### Table of density of states near the Fermi level and distance to the site's neighbours for titanium-doped crystals that contain silicon

In the following table, 10 titanium-doped crystals that contain silicon are compared by their density of states near the Fermi level and distance to the site's neighbours, as calculated with r2SCAN in the unnamed code.

| crystal | crystal structure | defect | DOS within 0.4 eV of the Fermi level (states/eV per atom) | mean distance to neighbours (Å) |
|---|---|---|---|---|
| W2MoSi4Ge2 | Fmm2 | Ti-doped, cell of 27 atoms | 0.223 | 2.649 |
| ZrReSi | P-62m | Ti-doped, cell of 27 atoms | 0.248 | 2.822 |
| CoSi2 | fluorite | Ti-doped, cell of 24 atoms | 0.288 | 2.533 |
| NbSi2 | P6_422 | Ti-doped, cell of 27 atoms | 0.297 | 2.686 |
| NbPt2Si3 | Pmc2_1 | Ti-doped, cell of 24 atoms | 0.329 | 2.713 |
| NiSi | Pnma | Ti-doped, cell of 32 atoms | 0.348 | 2.575 |
| Zr2PtIr3Si4 | P-4m2 | Ti-doped, cell of 30 atoms | 0.379 | 3.103 |
| Sc4Ir7Si6 | Im-3m | Ti-doped, cell of 34 atoms | 0.405 | 2.829 |
| Ta2Si | I4/mcm | Ti-doped, cell of 24 atoms | 0.546 | 3.006 |
| ZrNi2Si2 | I4/mmm | Ti-doped, cell of 25 atoms | 0.607 | 2.955 |

The largest distance to the site's neighbours belongs to Ti-doped Zr2PtIr3Si4 (3.103 Å), the smallest to Ti-doped CoSi2 (2.533 Å). Crystals with a higher density of states near the Fermi level generally have a larger distance to the site's neighbours as well.

Against this tendency, the distance to the site's neighbours of Ti-doped NiSi is smaller than that of Ti-doped ZrReSi, 2.575 Å as opposed to 2.822 Å, even though Ti-doped NiSi has the higher density of states near the Fermi level of the two (0.348 states/eV per atom as opposed to 0.248 states/eV per atom). For the 3 crystals that contain zirconium, the mean distance to the site's neighbours comes to 2.960 Å, whereas the other crystals average 2.713 Å.